### A table of maximum shift of a host atom and defect formation energy for point defects in crystals that contain tin

The maximum shift of a host atom and defect formation energy of 9 point defects in crystals that contain tin fill the table below. None of these numbers is measured. VASP 6.6.1 computes them all with LDA.

```
crystal     crystal structure                                                             defect  max. shift of a host atom (Å)  defect formation energy (eV)
SnSiO4                   Cmmm                                       Si vacancy, cell of 23 atoms                            0.3                        14.337
ZrHfNi2Sn2                R3m  Zr-on-Ni antisite (next to 1 Hf, 4 Sn and 3 Zr), cell of 24 atoms                            0.2                         6.194
Ba2TiSnO6               Fm-3m                                        O vacancy, cell of 29 atoms                            0.2                         4.404
Si14GeSn                P-42m                         Si vacancy (site 3 of 5), cell of 31 atoms                            0.4                         3.113
Li7Sn2                   Cmmm       Li-on-Sn antisite (next to 13 Li and 1 Sn), cell of 36 atoms                            0.1                         2.223
Hf2AgIrSn2                R3m                                  Hf interstitial, cell of 25 atoms                            0.1                         1.919
SrAg2Sn2               I4/mmm                                Sr-on-Sn antisite, cell of 25 atoms                            0.6                         0.919
SiSn                     Imm2                  Sn-on-Si antisite (site 2 of 3), cell of 30 atoms                            0.2                         0.131
CuSn                NiAs type                                   O interstitial, cell of 33 atoms                            0.4                        −0.804
```

In these crystals, the defect formation energy does not follow the maximum shift of a host atom in any clear way.